## Computed lattice parameter a and electronic permittivity of crystals of space group Pm-3m that contain fluorine

Calculations with r2SCAN in the unnamed plane-wave code were carried out for 6 crystals of space group Pm-3m that contain fluorine. The table lists the resulting lattice parameter a and electronic permittivity.

| crystal | a (Å) | electronic relative permittivity |
|---|---|---|
| NaLi3F4 | 4.20 | 1.930 |
| Li4ClF3 | 4.39 | 2.232 |
| Li4Cl3F | 4.92 | 2.636 |
| Ca3PbF8 | 5.57 | 2.453 |
| CsRb3F4 | 5.75 | 2.102 |
| Cs3RbF4 | 5.93 | 2.219 |

The data showed no consistent trend between the lattice parameter a and the electronic permittivity.